Calculated longitudinal speed of sound, Young's modulus, mean nearest-neighbour distance and Debye temperature for crystals with the antifluorite structure

I calculated the longitudinal speed of sound, Young's modulus, mean nearest-neighbour distance and Debye temperature for 14 crystals with the antifluorite structure with PBEsol, using the unnamed code, and put the results in the table below.

| crystal | longitudinal speed of sound (km/s) | Young's modulus (GPa) | mean nearest-neighbour distance (Å) | elastic Debye temperature (K) |
|---|---|---|---|---|
| Be2C | 14.473 | 513.7 | 1.8666 | 1683.61 |
| Mg2C | 9.008 | 192.1 | 2.3485 | 790.98 |
| Ir2Sb | 4.476 | 186.7 | 2.5983 | 268.68 |
| Co2B | 6.682 | 177.4 | 2.0717 | 460.83 |
| Al2Co | 6.770 | 138.4 | 2.4270 | 478.27 |
| Al2Au | 4.706 | 111.1 | 2.5998 | 295.82 |
| In2Rh | 4.114 | 86.3 | 2.7225 | 230.17 |
| In2Pd | 3.833 | 74.8 | 2.7521 | 214.51 |
| Zn2Si | 4.638 | 66.5 | 2.5181 | 281.26 |
| Ga2Pt | 3.863 | 64.5 | 2.5625 | 190.46 |
| Ca2Ge | 5.003 | 61.1 | 3.0806 | 315.15 |
| Cd2Si | 3.642 | 48.0 | 2.7550 | 197.83 |
| Zn2Ge | 3.780 | 42.2 | 2.5725 | 198.46 |
| Cd2Ge | 3.132 | 31.2 | 2.8045 | 147.16 |

There is a general tendency for the longitudinal speed of sound to be higher where the Young's modulus is higher, with some exceptions. In2Rh and Ca2Ge go against it. The Young's modulus of In2Rh is higher than that of Ca2Ge (86.3 GPa and 61.1 GPa), but the longitudinal speed of sound of In2Rh is lower: 4.114 km/s compared with 5.003 km/s. The highest Young's modulus here belongs to Be2C, at 513.7 GPa. The lowest Young's modulus belongs to Cd2Ge, at 31.2 GPa.